Calculated minimum direct gap, effective electron mass and effective hole mass for 6 crystals of space group Cm. Method PBE, program Quantum ESPRESSO 7.5. Before the runs, all structures had been relaxed with PBEsol. Note on mean atomic mass: derived from the formula only.

| crystal | minimum direct gap (eV) | mean atomic mass (u) | electron mass (mₑ) | hole mass (mₑ) |
|---|---|---|---|---|
| Al2PN | 0.617 | 24.7 | 0.3 | 0.5 |
| Zn2CdHgS4 | 0.887 | 71.5 | 0.1 | 0.3 |
| SiGe3Sn2N8 | 1.183 | 42.5 | 0.2 | 0.9 |
| Al2InN3 | 1.680 | 35.1 | 0.2 | 0.6 |
| Al2GaN3 | 3.285 | 27.6 | 0.3 | 0.6 |
| Y2SiGeO7 | 4.617 | 35.5 | 0.5 | 3.0 |

Crystals with a larger minimum direct gap mostly have a larger effective hole mass as well. Counterexample: minimum direct gap of Al2GaN3 is larger than that of SiGe3Sn2N8 (3.285 eV, 1.183 eV), yet the effective hole mass of Al2GaN3 is smaller (0.6 mₑ, 0.9 mₑ). The 3 crystals that contain aluminium average 0.6 mₑ in effective hole mass. The others average 1.4 mₑ.